Transverse speed of sound, mean nearest-neighbour distance and shear modulus in crystals of four elements

The following table contains calculated transverse speed of sound, mean nearest-neighbour distance and shear modulus for 10 crystals of four elements. The calculations used MACE-MPA-0 as implemented in MACE 0.3.16.

| crystal | structure | transverse speed of sound (km/s) | mean nearest-neighbour distance (Å) | shear modulus (GPa) |
|---|---|---|---|---|
| MnFe2Co3Ni6 | Pmm2 | 3.33 | 2.50 | 94.8 |
| HfSiN2O | Cm | 3.18 | 1.77 | 58.7 |
| CoNi3SiGe3 | Pm | 2.91 | 2.33 | 65.7 |
| CuAuSnBi | P2/m | 1.33 | 2.75 | 18.9 |
| CsYHgS3 | Cmcm | 1.84 | 2.75 | 16.1 |
| Ga5SbAs2P2 | R3m | 2.63 | 2.44 | 33.1 |
| Al3Ga4InO12 | R3 | 4.08 | 1.92 | 93.5 |
| La4BiSbO4 | P4/nmm | 2.10 | 2.63 | 30.1 |
| Sc2TaNbO8 | Pnc2 | 4.07 | 1.98 | 94.8 |
| KLiNb2O6 | R3 | 2.81 | 2.00 | 28.5 |

Sc2TaNbO8 and KLiNb2O6 differ little in mean nearest-neighbour distance, 1.98 Å compared with 2.00 Å, but considerably in transverse speed of sound, 4.07 km/s compared with 2.81 km/s. Crystals with a larger mean nearest-neighbour distance generally have a lower transverse speed of sound. MnFe2Co3Ni6 and KLiNb2O6 are one exception. MnFe2Co3Ni6 has the larger mean nearest-neighbour distance of the two, 2.50 Å compared with 2.00 Å, while its transverse speed of sound, 3.33 km/s, is higher than that of KLiNb2O6, 2.81 km/s. The tendency is also not followed by Sc2TaNbO8 relative to HfSiN2O: with a larger mean nearest-neighbour distance (1.98 Å as opposed to 1.77 Å), Sc2TaNbO8 has a higher transverse speed of sound (4.07 km/s as opposed to 3.18 km/s).